# Calculated values of band gaps for crystals that contain thallium

We calculate the band gaps of 17 crystals that contain thallium with r2SCAN in VASP 6.6.1, and the table below gives the results. We relax the crystal structures with PBE before these calculations. The mean atomic mass does not come from the calculations: it follows from the formula.

| crystal | band gap (eV) | mean atomic mass (u) |
|---|---|---|
| Tl6AgAu (R-3m) | 0.00 | 191.39 |
| GdTlHg (P6_3/mmc) | 0.00 | 187.41 |
| MgTl2C2 (P-3m1) | 0.00 | 91.42 |
| CsTl3Pb4Br12 (Pm) | 3.10 | 126.68 |
| LuTlTe2 (R-3m) | 0.98 | 158.64 |
| Tl6SbAsO6 (Cm) | 1.54 | 108.50 |
| TlBiSeS (P4/mmm) | 0.00 | 131.10 |
| TlAgTe (Pnma) | 0.94 | 146.62 |
| CsTlCl3 (cubic perovskite) | 0.00 | 88.73 |
| Mg2InTlH6 (P4/mmm) | 0.28 | 37.39 |
| InTl2SbS4 (P-42c) | 1.28 | 96.70 |
| Tl3BiF6 (Fm-3m) | 2.10 | 93.61 |
| LaLuTl2S4 (C2/m) | 2.04 | 106.36 |
| Li3TlTe3 (Pm-3m) | 0.00 | 86.86 |
| AlTl3 (P4/mmm) | 0.00 | 160.03 |
| TaTl3Se4 (I-43m) | 2.60 | 138.75 |
| ScTlS2 (P6_3/mmc) | 1.21 | 78.36 |

For these crystals, the band gap tells us little about the mean atomic mass: the two show no clear relation.